Density and formation energy for crystals that contain phosphorus

The table lists the density and formation energy of 12 crystals that contain phosphorus, calculated with PBEsol in VASP 6.6.1.

| crystal | structure | density (g/cm³) | formation energy (eV/atom) |
|---|---|---|---|
| Al5B2P7 | R3m | 2.5 | -0.31 |
| Al2PN | Ima2 | 2.8 | -0.73 |
| TaGeP2Cl | Ima2 | 5.6 | -0.19 |
| Al2In4P3N3 | P3m1 | 4.9 | -0.17 |
| Al3In5Sb5P3 | Pm | 4.9 | -0.12 |
| In5SbP4 | I-4 | 5.0 | -0.16 |
| ScBP2 | Amm2 | 3.2 | -0.44 |
| In4BAs2P3 | R3m | 5.0 | 0.07 |
| Li4PbP2 | R-3m | 3.8 | -0.37 |
| Li2PbBiP | P4mm | 6.4 | -0.17 |
| In2PN | Pmn2_1 | 5.7 | 0.01 |
| Mg4PbSb2P2 | P4/mmm | 4.3 | -0.19 |

In most cases, the crystal with the higher formation energy also has the higher density. An exception: the formation energy of Al3In5Sb5P3 is higher than that of TaGeP2Cl (-0.12 eV/atom against -0.19 eV/atom), but its density is lower (4.9 g/cm³ against 5.6 g/cm³). In4BAs2P3 and Li2PbBiP also depart from the tendency: the formation energy of In4BAs2P3, 0.07 eV/atom, is higher than that of Li2PbBiP, -0.17 eV/atom, but the density of In4BAs2P3, 5.0 g/cm³, is lower than that of Li2PbBiP, 6.4 g/cm³. For the 5 crystals that contain indium, the formation energy averages -0.07 eV/atom. For the remaining crystals it averages -0.34 eV/atom. Of all entries, In4BAs2P3 has the highest formation energy and Al2PN the lowest: 0.07 eV/atom and -0.73 eV/atom.